Crystals of four elements and their Poisson's ratio, bulk modulus and transverse speed of sound

The Poisson's ratio, bulk modulus and transverse speed of sound in this table came from PBEsol calculations run in VASP, one for each of the 15 crystals of four elements.

| crystal | structure | Poisson's ratio | bulk modulus (GPa) | transverse speed of sound (km/s) |
|---|---|---|---|---|
| GaCoAgAu | P4mm | 0.37 | 146.5 | 1.8 |
| MgZnCd2Se4 | Amm2 | 0.35 | 53.7 | 1.9 |
| Sc2AlGaN4 | I-4 | 0.35 | 166.6 | 3.7 |
| Mg2ZnCdTe4 | P3m1 | 0.35 | 40.0 | 1.7 |
| SiSnC2O8 | Imm2 | 0.34 | 98.4 | 3.2 |
| CdPbSeS | R3m | 0.33 | 66.6 | 1.9 |
| SiGeSn2O8 | Pmmm | 0.29 | 216.2 | 4.1 |
| AlGaIn2Sb4 | I-4 | 0.28 | 47.8 | 2.2 |
| NaLiTa2O6 | Fm-3m | 0.27 | 208.7 | 4.1 |
| Pb4TeSeS2 | C2/m | 0.27 | 53.7 | 1.9 |
| SiGe2SnO8 | Cmmm | 0.26 | 229.4 | 4.7 |
| YScInN3 | P3m1 | 0.26 | 186.5 | 4.1 |
| Mg4GaCuO6 | P2/m | 0.26 | 145.8 | 4.2 |
| Sr2SiGeO6 | P4/mmm | 0.21 | 199.1 | 4.9 |
| SrGaGeH | P3m1 | 0.18 | 52.3 | 2.9 |

Sr2SiGeO6 stood out with the highest transverse speed of sound of the set, 4.9 km/s, and Mg2ZnCdTe4 with the lowest transverse speed of sound, 1.7 km/s. Crystals whose transverse speed of sound was higher usually had a bulk modulus that was higher as well, with some exceptions. One exception was SrGaGeH against GaCoAgAu. SrGaGeH had the higher transverse speed of sound (2.9 km/s against 1.8 km/s), yet its bulk modulus was lower, 52.3 GPa against 146.5 GPa. Among the 6 crystals that contain oxygen, the average transverse speed of sound was 4.2 km/s, against 2.5 km/s among all the others. Calculations of this sort did not show which of these crystals can be made, and some of them have only ever existed on paper.